Films that contain nickel: density of states near the Fermi level, mean nearest-neighbour distance and surface energy

For 11 films that contain nickel, this entry gives density of states near the Fermi level, mean nearest-neighbour distance and surface energy as obtained from PBEsol calculations in Quantum ESPRESSO 7.5.

| crystal | crystal structure | film | DOS within 0.2 eV of the Fermi level (states/eV per atom) | mean nearest-neighbour distance (Å) | surface energy (J/m²) |
|---|---|---|---|---|---|
| NiCu(110) | C2/m | 4.7 Å | 1.39 | 2.373 | 2.5 |
| CoNiPt(11-20) | P3m1 | 6.5 Å | 1.20 | 2.399 | 2.4 |
| Fe2CoNi(100) | I-4m2 | 3.5 Å | 1.10 | 2.340 | 2.7 |
| Ni4Mo(001) | I4/m | 7.0 Å | 1.00 | 2.423 | 3.0 |
| LaNiSi2(001) | Cmcm | 4.1 Å | 0.83 | 2.466 | 1.5 |
| NiB(100) | Cmcm | 4.3 Å | 0.56 | 1.912 | 2.9 |
| NiPdGe2(010) | Pmc2_1 | 12.0 Å | 0.46 | 2.397 | 1.7 |
| CoNiIrSi6(11-20) | P3m1 | 3.9 Å | 0.43 | 2.292 | 1.6 |
| ZnNi(110) | P4/mmm | 9.4 Å | 0.38 | 2.449 | 1.9 |
| NiAs2(100) | Pnnm | 9.5 Å | 0.33 | 2.284 | 1.5 |
| NiIrSi2(110) | Pmm2 | 8.9 Å | 0.32 | 2.326 | 1.3 |

Of the crystals listed, NiCu(110) has the highest density of states near the Fermi level, 1.39 states/eV per atom, and NiIrSi2(110) the lowest, 0.32 states/eV per atom. In most cases, a crystal whose surface energy is higher also has a higher density of states near the Fermi level. Against the trend, ZnNi(110) combines a higher surface energy than LaNiSi2(001) (1.9 J/m² versus 1.5 J/m²) with a lower density of states near the Fermi level (0.38 states/eV per atom versus 0.83 states/eV per atom).